The table lists the Fermi velocity and density of states near the Fermi level of 10 crystals of two elements, calculated with RPBE in SIESTA. These calculations use structures previously relaxed with PBE. The mean atomic mass column reflects the formula of each crystal, not a computed value.

```
crystal	mean Fermi velocity (×10⁵ m/s)	DOS within 0.2 eV of the Fermi level (states/eV per atom)	mean atomic mass (u)
Be2B (antifluorite)	9.63	0.2	9.6
LiAl (Fd-3m)	5.66	0.2	17.0
Al3Ag (Cu3Au type)	13.07	0.3	47.2
LiCd (Fd-3m)	10.40	0.3	59.7
MgRh (CsCl type)	6.08	0.6	63.6
InRh (CsCl type)	3.99	0.6	108.9
TaV (P2_1/m)	3.15	1.5	115.9
WMo2 (Fmmm)	7.56	0.5	125.2
CoPt (CsCl type)	2.46	1.6	127.0
InPb (R-3m)	11.88	0.5	161.0
```

In general, where the mean atomic mass is higher, the density of states near the Fermi level is higher too. Compare InPb and TaV. The mean atomic mass of InPb is higher, 161.0 u against 115.9 u, yet its density of states near the Fermi level of 0.5 states/eV per atom is lower than the 1.5 states/eV per atom of TaV. WMo2 and CoPt have nearly the same mean atomic mass, 125.2 u and 127.0 u, but clearly different densities of states near the Fermi level, 0.5 states/eV per atom and 1.6 states/eV per atom.